## Table of Poisson's ratio, elastic constant C12, elastic constant C44 and lattice parameter a for crystals of space group P-6m2

For this table I ran the unnamed code with rVV10 on 10 crystals of space group P-6m2 and took their Poisson's ratio, elastic constant C12, elastic constant C44 and lattice parameter a from the output.

```
crystal    Poisson's ratio  C12 (GPa)  C44 (GPa)   a (Å)
W3MoTe8              0.218       27.7       17.0  3.5969
WMo3Te8              0.226       29.8       16.5  3.5980
WMoTe2Se2            0.230       34.0       15.2  3.4679
NbWTe4               0.251       31.2       14.5  3.6650
W3MoSe8              0.233       38.7       14.3  3.3527
W3MoS8               0.235       53.6       14.2  3.2140
WMoSe4               0.236       39.5       14.1  3.3540
NbW3Se8              0.251       41.4       12.5  3.3892
W3MoO8               0.271      167.6       11.9  2.8561
TiMoTe4              0.281       31.9       11.3  3.6934
```

Where the Poisson's ratio is higher, the elastic constant C44 is mostly lower. Compare NbWTe4 with W3MoS8. The Poisson's ratio of NbWTe4 is 0.251, that of W3MoS8 0.235, but the elastic constant C44 of NbWTe4, 14.5 GPa, is higher than that of W3MoS8, 14.2 GPa. I get the highest Poisson's ratio for TiMoTe4 (0.281) and the lowest Poisson's ratio for W3MoTe8 (0.218).